## Table of volumes per atom for crystals that contain tantalum

Here we look at 9 crystals that contain tantalum. Their volumes per atom were calculated with SevenNet-l3i5 in SevenNet 0.13.0 and are given in the table. Unlike the other columns, the mean atomic mass is not calculated here but taken from the formula.

| crystal | volume per atom (Å³) | mean atomic mass (u) |
|---|---|---|
| TaAs (zinc blende) | 24.57 | 127.94 |
| Ta2NbCo9 (P-3m1) | 12.10 | 82.10 |
| SrTaO3 (cubic perovskite) | 13.44 | 63.31 |
| TaO2F (P4/mmm) | 15.54 | 57.99 |
| NaLaTa2O7 (P4/mmm) | 15.33 | 57.80 |
| TaNbO5 (P2_1/m) | 14.24 | 50.55 |
| TaNb2VO8 (P2/m) | 12.24 | 45.47 |
| TaAlO4 (I-4m2) | 11.77 | 45.32 |
| Mg4Ta2O9 (P-3c1) | 11.13 | 40.21 |

As a rule of thumb for this table, the volume per atom is larger in crystals whose mean atomic mass is higher. The tendency does not hold everywhere. Compare Ta2NbCo9 and NaLaTa2O7: the mean atomic mass is 82.10 u for Ta2NbCo9 and 57.80 u for NaLaTa2O7, while the volume per atom is 12.10 Å³ for Ta2NbCo9 and 15.33 Å³ for NaLaTa2O7, so the volume per atom of Ta2NbCo9 is smaller. TaAs has the largest volume per atom here, 24.57 Å³, while Mg4Ta2O9 has the smallest volume per atom, 11.13 Å³.